# Table of maximum gap near the Fermi level and distance to the site's neighbours for point defects in crystals that contain oxygen

This report covers 7 point defects in crystals that contain oxygen. Their maximum gap near the Fermi level and distance to the site's neighbours were obtained from MS2 calculations carried out with VASP.

| crystal | crystal structure | defect | max. gap near the Fermi level (eV) | mean distance to neighbours (Å) |
|---|---|---|---|---|
| Ta2O5 | Cmmm | 25% Pd | 0.785 | 1.96 |
| In2O3 | Ia-3 | Cd-doped, cell of 40 atoms | 0.945 | 2.26 |
| SiO2 | P4_2/mnm | P-doped, cell of 24 atoms | 1.518 | 2.07 |
| La2SO2 | P-3m1 | 25% As, +3% biaxial strain in the (0001) plane | 1.752 | 3.12 |
| CaH12I2O6 | P321 | Se-doped, cell of 42 atoms | 2.345 | 2.47 |
| KSrCO3F | Amm2 | Bi-doped, +2% biaxial strain in the (11-20) plane, cell of 28 atoms | 2.764 | 2.62 |
| Sc3PO7 | R3m | 14.3% F | 3.808 | 1.68 |

We looked for a trend between the distance to the site's neighbours and the maximum gap near the Fermi level here and found none worth stating. La2SO2 with 25% As has the largest distance to the site's neighbours in the table, at 3.12 Å, and Sc3PO7 with 14.3% F has the smallest distance to the site's neighbours, at 1.68 Å.